Calculated values of density of states near the Fermi level and substitution energy for aluminium-doped crystals

The table lists the density of states near the Fermi level and substitution energy of 9 aluminium-doped crystals, calculated with PBEsol in VASP.

| crystal | crystal structure | defect | DOS within 0.4 eV of the Fermi level (states/eV per atom) | substitution energy (eV) |
|---|---|---|---|---|
| TiTaSi2 | P-6m2 | Al-doped, cell of 36 atoms | 0.497 | 0.42 |
| In4Sn3Pb | I-42m | Al-doped, cell of 32 atoms | 0.555 | 0.36 |
| W3Si5Ge | Cm | Al-doped, cell of 27 atoms | 0.180 | 0.21 |
| Si6GeC5 | Pmm2 | Al-doped, cell of 48 atoms | 0.057 | 0.06 |
| WSiGe | I4mm | Al-doped, cell of 27 atoms | 0.214 | 0.04 |
| CoNi2Si6 | Immm | Al-doped, cell of 36 atoms | 0.175 | −0.25 |
| Si3Pb | P-4m2 | Al-doped, cell of 32 atoms | 0.207 | −0.56 |
| CdGeP2 | R3m | Al-doped, cell of 28 atoms | 0.248 | −1.05 |
| InNi6As | P4/mmm | Al-doped, cell of 32 atoms | 0.689 | −1.39 |

Of all entries, Al-doped InNi6As gave the highest density of states near the Fermi level (0.689 states/eV per atom) and Al-doped Si6GeC5 the lowest (0.057 states/eV per atom). No clear relation between the substitution energy and the density of states near the Fermi level appeared in this table.

Defect energies were given for neutral defects, with atoms exchanged against the pure elements.